Crystals that contain potassium: band gaps

The following table contains calculated values: the band gaps of 10 crystals that contain potassium, obtained with LDA (VWN) in FLEUR. All structures were first relaxed with PBEsol, and the calculations were then performed on them. The mean atomic mass is included for reference. It is derived from the formula, not from the calculations.

| crystal | structure | band gap (eV) | mean atomic mass (u) |
|---|---|---|---|
| KNa2Cl3 | Immm | 4.660 | 31.9 |
| KH | rock salt | 3.060 | 20.1 |
| KNbO3 | R3m | 2.108 | 36.0 |
| KNbO3 | P4mm | 1.530 | 36.0 |
| K4HgAsP | R3m | 0.741 | 66.1 |
| KLiSe2 | P6_3/mmc | 0.667 | 51.0 |
| K3Sb | P6_3/mmc | 0.334 | 59.8 |
| K3Bi | Fm-3m | 0.159 | 81.6 |
| KLaTiNbO6 | F-43m | 0.000 | 41.5 |
| K2Na2AsCl | Pmn2_1 | 0.000 | 39.1 |

In general, a larger band gap goes together with a lower mean atomic mass. Compare K4HgAsP with K2Na2AsCl. The band gap is larger for K4HgAsP (0.741 eV, against 0.000 eV), while the mean atomic mass of K4HgAsP is higher (66.1 u, against 39.1 u). Comparing K3Sb with KLaTiNbO6 yields one more exception: the band gap is larger for K3Sb (0.334 eV) than for KLaTiNbO6 (0.000 eV), but the mean atomic mass of K3Sb (59.8 u) is higher than that of KLaTiNbO6 (41.5 u).